Table of lattice parameter a and maximum zone-centre phonon frequency without LO shift for crystals of space group I4_1/a

Below are 12 crystals of space group I4_1/a. For each one, VASP 6.6.1 calculations at the PBEsol level give the lattice parameter a and maximum zone-centre phonon frequency without LO shift shown.

```
crystal,a (Å),"max. phonon at Γ, no LO shift (cm⁻¹)"
SrMoSe4,6.471,349
BaWS4,6.388,479
SrMoS4,6.231,489
KTcO4,5.654,922
SrMoO4,5.390,881
LaAsO4,5.184,804
YTaO4,5.175,800
ZrTiO4,4.949,760
CaSO4,4.843,1092
Li4HN,4.811,902
HfSiO4,4.713,886
LiAlH4,4.507,1712
```

The maximum zone-centre phonon frequency without LO shift is highest for LiAlH4, at 1712 cm⁻¹, and lowest for SrMoSe4, at 349 cm⁻¹. Sort the table by lattice parameter a, and the maximum zone-centre phonon frequency without LO shift mostly decreases along it. KTcO4 and ZrTiO4 go against the tendency. The lattice parameter a of KTcO4 is larger (5.654 Å, compared with 4.949 Å), and still its maximum zone-centre phonon frequency without LO shift is higher: 922 cm⁻¹ compared with 760 cm⁻¹. You find a further exception in SrMoO4 and YTaO4. Although SrMoO4 has the larger lattice parameter a, 5.390 Å compared with 5.175 Å for YTaO4, its maximum zone-centre phonon frequency without LO shift of 881 cm⁻¹ is higher than the 800 cm⁻¹ of YTaO4. The 3 crystals that contain molybdenum have a mean maximum zone-centre phonon frequency without LO shift of 573 cm⁻¹. The others average 929 cm⁻¹.